Crystals that contain palladium and their formation energy and volume per atom

The table below lists 19 crystals that contain palladium with their formation energy and volume per atom. All values were calculated with AM05 in SIESTA 5.4.2.

```
crystal	formation energy (eV/atom)	volume per atom (Å³)
PdPtSi2 (Pmn2_1)	-0.66	14.64
PdPtTe2Se2 (P2/m)	-0.27	22.68
PdPtTe4 (P2/m)	-0.27	24.62
InAuPd2 (P-3m1)	-0.18	16.77
ZrAlPd (Imma)	-0.74	16.74
Pd2RuBi3 (R-3c)	-0.02	21.79
PdBiSb (P-1)	-0.24	24.01
CoPd3SiGe3 (Pm)	-0.45	14.72
PdSi (Pnma)	-0.60	14.45
AgAuPdSn (Pmn2_1)	-0.23	17.43
Pd3Si2 (P-6m2)	-0.43	15.19
Pd3PtSi2Ge2 (Pm)	-0.56	15.36
Pd2PtBi3 (R-3c)	-0.24	22.52
SrCaPd4P4 (Cmmm)	-0.93	16.80
FePd (CsCl type)	0.12	13.46
Pd3RuSi2Ge2 (Pm)	-0.54	14.80
Ag2PdPbO4 (I-4m2)	-0.43	13.43
Pd2Pt (P-3m1)	-0.02	14.51
Ag2PdGeO4 (I-4m2)	-0.48	12.09
```

The volume per atom ranges from 12.09 Å³ for Ag2PdGeO4 up to 24.62 Å³ for PdPtTe4. We do not see any clear link between volume per atom and formation energy for these crystals. Pd3RuSi2Ge2 and Pd2Pt almost match in volume per atom, at 14.80 Å³ and 14.51 Å³, but differ clearly in formation energy, at -0.54 eV/atom and -0.02 eV/atom.